Films with (001) faces that contain sulfur: mean nearest-neighbour distance and surface energy

For 16 films with (001) faces that contain sulfur, the mean nearest-neighbour distance and surface energy were calculated with PET-OMAD-S in UPET 0.3.1 and are given in the table.

| crystal | crystal structure | film | mean nearest-neighbour distance (Å) | surface energy (J/m²) |
|---|---|---|---|---|
| Pb3Se2S(001) | Immm | 13.0 Å | 2.85 | 0.36 |
| ScS(001) | rock salt | 7.7 Å | 2.50 | 0.60 |
| LuS(001) | rock salt | 15.9 Å | 2.63 | 0.29 |
| ZrS(001) | P4/nmm | 5.4 Å | 2.60 | 0.26 |
| CuS(001) | Cmcm | 21.9 Å | 2.18 | 0.67 |
| NbPS(001) | Immm | 6.0 Å | 2.43 | 1.47 |
| RuS2(001) | Pnnm | 3.6 Å | 2.18 | 1.21 |
| K3SbS4(001) | I-43m | 11.5 Å | 2.64 | 0.23 |
| KSbS2(001) | C2/c | 8.8 Å | 2.60 | 0.19 |
| ReTeS(001) | F-43m | 15.3 Å | 2.46 | 0.55 |
| AlGaS3(001) | C2/m | 20.3 Å | 2.27 | 0.68 |
| SrS(001) | rock salt | 12.0 Å | 2.95 | 0.42 |
| OsSbS(001) | P2_1/c | 11.6 Å | 2.38 | 1.26 |
| La2SO6(001) | C2/c | 4.0 Å | 1.83 | 0.50 |
| PdSbS(001) | P2_13 | 9.4 Å | 2.46 | 0.53 |
| MgS(001) | rock salt | 7.8 Å | 2.54 | 0.47 |

NbPS(001) has the highest surface energy of the table, 1.47 J/m², and KSbS2(001) the lowest, 0.19 J/m². Where the surface energy is higher, the mean nearest-neighbour distance is usually smaller. This does not hold for NbPS(001) and La2SO6(001). The surface energy of NbPS(001) is higher, 1.47 J/m² against 0.50 J/m², while its mean nearest-neighbour distance is larger, 2.43 Å against 1.83 Å. A further exception is found for SrS(001) and KSbS2(001): the surface energy of SrS(001) is higher (0.42 J/m² against 0.19 J/m²), yet its mean nearest-neighbour distance is larger than that of KSbS2(001) (2.95 Å against 2.60 Å).